Here we gather the calculated gap between filled and empty levels and maximum atomic spin moment of 19 phosphorus-doped crystals. Every value was obtained with r2SCAN+rVV10 using the unnamed code. It should be kept in mind that the geometries come from a prior relaxation with r2SCAN.

```
crystal    crystal structure                     defect  gap between filled and empty levels (eV)  max. spin moment of an atom (μB)
PbTiO3                  P4mm  P-doped, cell of 40 atoms                                      0.09                             0.147
AlHO2                   Pa-3  P-doped, cell of 32 atoms                                      1.52                             0.183
Ag3SeNO3                 R3c  P-doped, cell of 32 atoms                                      0.00                             0.228
Zn4SiSnO8              F-43m  P-doped, cell of 56 atoms                                      0.00                             0.263
Zn3CdO4                 P3m1  P-doped, cell of 48 atoms                                      0.00                             0.275
KAuS                    Cmcm  P-doped, cell of 24 atoms                                      0.67                             0.295
SrWO4                 I4_1/a  P-doped, cell of 24 atoms                                      0.80                             0.324
Tl3SbS3                  R3m  P-doped, cell of 28 atoms                                      0.05                             0.332
CaTiGeO5                C2/c  P-doped, cell of 32 atoms                                      1.20                             0.380
Y2TaNbO8                  C2  P-doped, cell of 24 atoms                                      0.93                             0.389
MgSe                wurtzite  P-doped, cell of 48 atoms                                      0.83                             0.459
Ba2I2O                  Ibam  P-doped, cell of 50 atoms                                      0.91                             0.546
CuPb2TeO6               I4/m  P-doped, cell of 50 atoms                                      0.04                             0.636
ZnCr2O4             I4_1/amd  P-doped, cell of 28 atoms                                      0.53                             2.447
Li2MnO3                 C2/m  P-doped, cell of 36 atoms                                      0.85                             2.523
NaCrS2                  R-3m  P-doped, cell of 28 atoms                                      0.44                             2.809
CsCrS2                  R-3m  P-doped, cell of 28 atoms                                      0.71                             2.879
CsFeS2                  Immm  P-doped, cell of 32 atoms                                      0.08                             3.269
BiFeO3                   R3c  P-doped, cell of 30 atoms                                      0.00                             3.748
```

In this table, the gap between filled and empty levels and the maximum atomic spin moment show no clear relation to each other.